Calculated values of the density of states near the Fermi level and volume per atom are reported for 17 crystals of space group I4/mmm. All calculations were performed with VASP at the r2SCAN level.

| crystal | DOS within 0.2 eV of the Fermi level (states/eV per atom) | volume per atom (Å³) |
|---|---|---|
| La2P | 1.185 | 27.4 |
| Cd5Te4Se | 0.363 | 27.3 |
| LaScGe | 1.198 | 25.9 |
| Sr2CaN2 | 0.576 | 22.4 |
| BaRh2As2 | 0.655 | 21.4 |
| Ga2TeS2 | 0.643 | 19.8 |
| Mg3Sn2As2O2 | 0.031 | 17.8 |
| ThOs2Si2 | 0.478 | 17.4 |
| Ag5Au4 | 0.261 | 17.4 |
| ZrAl3 | 0.250 | 17.2 |
| ZrV2Si2 | 0.467 | 15.2 |
| Ti2AlCu | 1.085 | 15.0 |
| Al2Pt | 0.225 | 15.0 |
| V3Pt4 | 0.880 | 14.6 |
| ZrF2 | 0.659 | 12.7 |
| Ti2Ta3C5 | 0.291 | 10.8 |
| Ti2VN3 | 0.519 | 9.3 |

For the crystals considered here, volume per atom and density of states near the Fermi level vary largely independently of each other.